# Density and formation energy of crystals of space group Amm2

Here you find 12 crystals of space group Amm2, each with its density and formation energy. These numbers come from MACE-MPA-0 calculations run in MACE 0.3.16.

\begin{tabular}{lrr}
\hline
crystal & density (g/cm³) & formation energy (eV/atom) \\
\hline
WMo4C5 & 10.1 & -0.09 \\
Ca8Bi3AsO2 & 4.7 & -1.59 \\
Pt3Ge3BC & 9.6 & 0.34 \\
Li5PS4Cl2 & 1.9 & -1.25 \\
Zr2HfTiPb4O12 & 8.1 & -2.58 \\
MnWSi2 & 9.3 & -0.12 \\
In2Cu3Ag & 8.9 & 0.06 \\
Cd4SeS3 & 4.8 & -0.64 \\
ZrHfTi2S8 & 4.5 & -1.12 \\
Ni3Cu3Sn2 & 9.2 & -0.09 \\
AlGaIn2Sb4 & 5.1 & -0.14 \\
Cu4Hg2GeSnO8 & 7.4 & -0.84 \\
\hline
\end{tabular}

The highest density in the table belongs to WMo4C5, with 10.1 g/cm³, and the lowest to Li5PS4Cl2, with 1.9 g/cm³. In most cases, the crystal with the higher formation energy also has the higher density. Cd4SeS3 and Zr2HfTiPb4O12 go against this tendency. With a formation energy of -0.64 eV/atom, Cd4SeS3 is above Zr2HfTiPb4O12 (-2.58 eV/atom), while the density of Cd4SeS3, 4.8 g/cm³, is lower than that of Zr2HfTiPb4O12, 8.1 g/cm³. The mean density is 3.7 g/cm³ for the 3 crystals that contain sulfur and 8.0 g/cm³ for all others.